In the table below, 9 germanium-doped crystals are listed together with their distance to the site's neighbours, density of states near the Fermi level and substitution energy, which were calculated with HSE06 using the unnamed code.

| crystal | crystal structure | defect | mean distance to neighbours (Å) | DOS within 0.4 eV of the Fermi level (states/eV per atom) | substitution energy (eV) |
|---|---|---|---|---|---|
| Nb3Si | Pm-3n | Ge-doped, cell of 32 atoms | 2.8732 | 0.840 | 0.205 |
| Hf3Si2 | P4/mbm | Ge-doped, cell of 30 atoms | 2.7634 | 0.506 | 0.218 |
| InTe | rock salt | Ge-doped, cell of 32 atoms | 3.0326 | 0.384 | 0.715 |
| In2Pt | antifluorite | Ge-doped, cell of 24 atoms | 2.6490 | 0.364 | 0.547 |
| Ti2GaN | P6_3/mmc | Ge-doped, cell of 32 atoms | 2.8633 | 0.315 | 0.034 |
| TaC | rock salt | Ge-doped, cell of 54 atoms | 2.4312 | 0.250 | 4.498 |
| CoSi2 | fluorite | Ge-doped, cell of 24 atoms | 2.5154 | 0.157 | 2.079 |
| NbN | WC type | Ge-doped, cell of 36 atoms | 2.3363 | 0.142 | 5.383 |
| AlPt | P2_13 | Ge-doped, cell of 32 atoms | 2.6112 | 0.084 | 1.533 |

In this set, the distance to the site's neighbours is largest for Ge-doped InTe and smallest for Ge-doped NbN, with values of 3.0326 Å and 2.3363 Å. As a rule, the crystals with the higher substitution energy are those with the smaller distance to the site's neighbours. Ge-doped InTe and Ge-doped Hf3Si2 run against this tendency. Although Ge-doped InTe has the higher substitution energy (0.715 eV, compared with 0.218 eV for Ge-doped Hf3Si2), its distance to the site's neighbours of 3.0326 Å is larger than the 2.7634 Å of Ge-doped Hf3Si2. The defects are neutral, and their energies refer to atoms exchanged with the pure elements.